# Table of mean nearest-neighbour distances for crystals that contain sulfur

The table below lists the mean nearest-neighbour distances of 15 crystals that contain sulfur, as calculated with PET-MAD-S 1.6 in UPET 0.3.1. Unlike the other columns, the mean atomic mass is obtained directly from the composition.

| crystal | structure | mean nearest-neighbour distance (Å) | mean atomic mass (u) |
|---|---|---|---|
| CrCS | Pmn2_1 | 1.797 | 32 |
| NaLiGa2S4 | I-4 | 2.361 | 37 |
| SrNiSO2 | Cmcm | 2.099 | 42 |
| HfTiSi2S8 | I-4m2 | 2.196 | 45 |
| KNbS3 | R3m | 2.508 | 46 |
| Zn4TeS3 | P-43m | 2.395 | 61 |
| AlAuS2 | I-42d | 2.330 | 72 |
| GaCuTeS | Pmm2 | 2.389 | 73 |
| Ba2SnS4 | Ama2 | 2.586 | 75 |
| TlNi2S2 | I4/mmm | 2.452 | 77 |
| Cd3SeS2 | I4/mmm | 2.703 | 80 |
| In2Ag2TeS3 | C2 | 2.540 | 84 |
| In2SeS | P4/mmm | 2.879 | 85 |
| Sn3Se2S | P-3m1 | 2.968 | 91 |
| Cd8Te4Se3S | C2/m | 2.872 | 105 |

The smallest mean nearest-neighbour distance was calculated for CrCS, 1.797 Å, whereas Sn3Se2S reaches the largest mean nearest-neighbour distance in the set, 2.968 Å. In general, the mean atomic mass is higher where the mean nearest-neighbour distance is larger. This does not hold for KNbS3 compared with GaCuTeS. With a larger mean nearest-neighbour distance, 2.508 Å versus 2.389 Å, KNbS3 nonetheless has a lower mean atomic mass, 46 u versus 73 u. Similarly, the results for NaLiGa2S4 and HfTiSi2S8 do not fit the tendency. With 2.361 Å and 2.196 Å, respectively, the mean nearest-neighbour distance is larger for NaLiGa2S4, but the mean atomic mass of NaLiGa2S4, 37 u, is lower than that of HfTiSi2S8, 45 u. A comparison of NaLiGa2S4 and AlAuS2 shows that a similar mean nearest-neighbour distance (2.361 Å, 2.330 Å) does not imply a similar mean atomic mass (37 u, 72 u). The calculations do not establish that every crystal listed can be made. Some of them are purely hypothetical.